**Maximum zone-centre phonon frequency without LO shift and volume per atom across a set of crystals that contain mercury**

In this section we turn to 11 crystals that contain mercury, whose maximum zone-centre phonon frequency without LO shift and volume per atom were calculated with MACE-MPA-0 using MACE and are set out in the table below.

| crystal | structure | max. phonon at Γ, no LO shift (cm⁻¹) | volume per atom (Å³) |
|---|---|---|---|
| CdHgPBr | Pmm2 | 358.0 | 30.99 |
| CuHgC2O6 | R-3 | 1305.3 | 11.15 |
| Mg2ZnHgS4 | Cm | 351.2 | 21.61 |
| ZnHgSe2 | Pna2_1 | 194.9 | 27.04 |
| Hg3P2 | P4_2/nmc | 320.4 | 25.58 |
| Na2HgGeO4 | Pmm2 | 545.4 | 12.51 |
| ZnHgTeS | P-4m2 | 247.8 | 28.15 |
| Co3HgC | Pm-3m | 456.1 | 11.36 |
| Cd4Hg2Se3S3 | P-3m1 | 214.7 | 22.64 |
| CaZn2HgS4 | P3m1 | 337.5 | 24.49 |
| Zn2HgTe3 | I2_12_12_1 | 170.8 | 28.29 |

The largest volume per atom in the table belongs to CdHgPBr and the smallest to CuHgC2O6, the two values being 30.99 Å³ and 11.15 Å³. Comparing the maximum zone-centre phonon frequency without LO shift with the volume per atom, one finds that a higher maximum zone-centre phonon frequency without LO shift goes with a smaller volume per atom in most of the table. The tendency does not hold everywhere. Compared with Cd4Hg2Se3S3, CdHgPBr has the higher maximum zone-centre phonon frequency without LO shift (358.0 cm⁻¹ against 214.7 cm⁻¹) but a volume per atom that is larger, 30.99 Å³ against 22.64 Å³. It should be kept in mind that such calculations say nothing about whether every one of these crystals can be made. Some exist only on paper.